## Table of ionisation energy, minimum direct gap, surface energy and electron affinity for films that contain germanium

For 11 films that contain germanium I give here the ionisation energy, minimum direct gap, surface energy and electron affinity. The values come from my own calculations with PBEsol, run in VASP.

| crystal | crystal structure | film | ionisation energy (eV) | minimum direct gap (eV) | surface energy (J/m²) | electron affinity (eV) |
|---|---|---|---|---|---|---|
| GeSnN2(010) | Ima2 | 7.7 Å | 4.74 | 1.88 | 1.1 | 3.50 |
| SiGeO4(010) | P2_1/c | 8.6 Å | 8.45 | 2.96 | 1.2 | 5.49 |
| GeSnTeS(11-20) | R3m | 8.3 Å | 4.70 | 0.76 | 0.3 | 4.05 |
| GeTe(11-20) | R3m | 12.5 Å | 4.68 | 0.63 | 0.3 | 4.14 |
| Si2GeC(100) | Pmn2_1 | 8.5 Å | 4.83 | 0.72 | 1.2 | 4.50 |
| GeSn2Te2S(11-20) | P3m1 | 8.4 Å | 4.64 | 0.76 | 0.3 | 4.04 |
| GeSnO4(001) | P2_1/c | 7.6 Å | 7.28 | 1.03 | 1.5 | 6.25 |
| K3AuGe4(100) | Pmmn | 16.4 Å | 3.05 | 0.29 | 0.3 | 2.84 |
| Ge2SeS(010) | Cm | 3.8 Å | 4.96 | 1.44 | 0.2 | 3.97 |
| ZnGeN2(100) | Pna2_1 | 5.5 Å | 5.73 | 1.65 | 1.6 | 4.13 |
| SiGeN2O(010) | Cm | 8.9 Å | 6.58 | 2.05 | 1.9 | 4.62 |

Where one crystal has a larger electron affinity than another, its ionisation energy is usually higher too. Compare GeTe(11-20) and Ge2SeS(010). Although the electron affinity of GeTe(11-20) (4.14 eV) is larger than that of Ge2SeS(010) (3.97 eV), the ionisation energy of GeTe(11-20) (4.68 eV) is lower than that of Ge2SeS(010) (4.96 eV). The largest electron affinity in the table belongs to GeSnO4(001) (6.25 eV), the smallest to K3AuGe4(100) (2.84 eV). Taking only the 3 crystals that contain oxygen, I get a mean electron affinity of 5.45 eV. For the rest the mean is 3.90 eV.